Films that contain bismuth compared by work function, mean nearest-neighbour distance, density of states near the Fermi level and surface energy

The table below lists the work function, mean nearest-neighbour distance, density of states near the Fermi level and surface energy of 8 films that contain bismuth, all calculated with PBEsol in VASP 6.6.1.

| crystal | crystal structure | film | work function (eV) | mean nearest-neighbour distance (Å) | DOS within 0.2 eV of the Fermi level (states/eV per atom) | surface energy (J/m²) |
|---|---|---|---|---|---|---|
| ZnSiBiAs(11-20) | R3m | 6.2 Å | 4.75 | 2.4413 | 0.48 | 0.54 |
| La2BiO2(101) | I4/mmm | 3.9 Å | 3.12 | 2.4665 | 0.43 | 0.79 |
| InNi2Bi(100) | Pmn2_1 | 4.0 Å | 4.08 | 2.4956 | 0.80 | 0.89 |
| CuBi(11-20) | NiAs type | 8.7 Å | 4.26 | 2.6210 | 0.35 | 0.70 |
| LiPd2Bi(110) | P4/mmm | 4.8 Å | 3.92 | 2.6293 | 0.36 | 0.45 |
| PtBi2(100) | I4/mmm | 8.5 Å | 4.45 | 2.8417 | 0.49 | 0.69 |
| LiBi(110) | P4/mmm | 11.8 Å | 3.97 | 3.0830 | 0.39 | 0.43 |
| Ba2Bi(100) | I4/mmm | 5.2 Å | 2.05 | 3.4714 | 1.62 | 0.36 |

- In most cases, the crystal with the higher surface energy has the smaller mean nearest-neighbour distance.
- A counterexample is found in InNi2Bi(100) and ZnSiBiAs(11-20): 0.89 J/m² against 0.54 J/m² in surface energy, so InNi2Bi(100) has the higher surface energy, but 2.4956 Å against 2.4413 Å in mean nearest-neighbour distance, so its mean nearest-neighbour distance is larger.
- The surface energy is highest for InNi2Bi(100), at 0.89 J/m², and lowest for Ba2Bi(100), at 0.36 J/m².